# Outward shift of the neighbours and defect formation energy, calculated for tellurium vacancies

For each of 18 tellurium vacancies, the table gives the outward shift of the neighbours and defect formation energy as calculated with SevenNet-0+D3(BJ) in SevenNet.

```
crystal      crystal structure                                                       defect  mean outward shift of neighbours (Å)  defect formation energy (eV)
ReTeS                    F-43m                                 Te vacancy, cell of 23 atoms                                 0.108                         1.775
GaInTeSe                  P3m1                  Te vacancy (next to 3 Ga), cell of 31 atoms                                -0.350                         1.833
Bi2Te3                    R-3m                   Te vacancy (3-fold site), cell of 34 atoms                                 0.124                         1.299
BiSbTe2Se                  R3m                   Te vacancy (site 2 of 4), cell of 29 atoms                                 0.080                         1.270
Zn3CdHg3Te7                R3m                   Te vacancy (site 2 of 7), cell of 41 atoms                                -0.574                         1.263
Bi3SbTe6                   R3m                   Te vacancy (site 2 of 6), cell of 29 atoms                                -0.081                         1.299
Sc2TeSe2                     –                          Te vacancy, sheet, cell of 34 atoms                                 0.169                         1.638
WMoTeS3                   P3m1                                 Te vacancy, cell of 23 atoms                                -0.020                         1.476
BiSbTe3                      –  Te vacancy (next to 1 Bi and 2 Sb), sheet, cell of 19 atoms                                 0.025                         0.977
Al2Te3                      R3                   Te vacancy (site 3 of 4), cell of 29 atoms                                -0.616                         1.731
InTe                     P-6m2                   Te vacancy (site 1 of 2), cell of 31 atoms                                -0.500                         1.648
BiSb3Te6                   R3m                   Te vacancy (site 6 of 6), cell of 29 atoms                                -0.102                         1.242
W4Te3S5                     Pm                   Te vacancy (site 1 of 3), cell of 23 atoms                                -0.002                         1.845
MgTe                  wurtzite                                 Te vacancy, cell of 35 atoms                                -0.769                         1.617
BiTe                     P-3m1                   Te vacancy (site 2 of 3), cell of 35 atoms                                -0.232                         1.058
WMoTeSe3                  P3m1                                 Te vacancy, cell of 23 atoms                                -0.018                         2.048
Ga2TeSe                  P-3m1                                 Te vacancy, cell of 31 atoms                                -0.309                         1.732
TeO2                  P4_12_12                                 Te vacancy, cell of 23 atoms                                 0.274                         1.441
```

Of all the entries, the Te vacancy in WMoTeSe3 has the highest defect formation energy, at 2.048 eV. The lowest defect formation energy, 0.977 eV, is found for the Te vacancy in BiSbTe3. In this table the outward shift of the neighbours and the defect formation energy show no clear relation. Of the entries, 6 contain bismuth. Their mean defect formation energy is 1.191 eV, compared with 1.671 eV for the others. All defects are neutral. Their energies refer to atoms exchanged with the pure elements.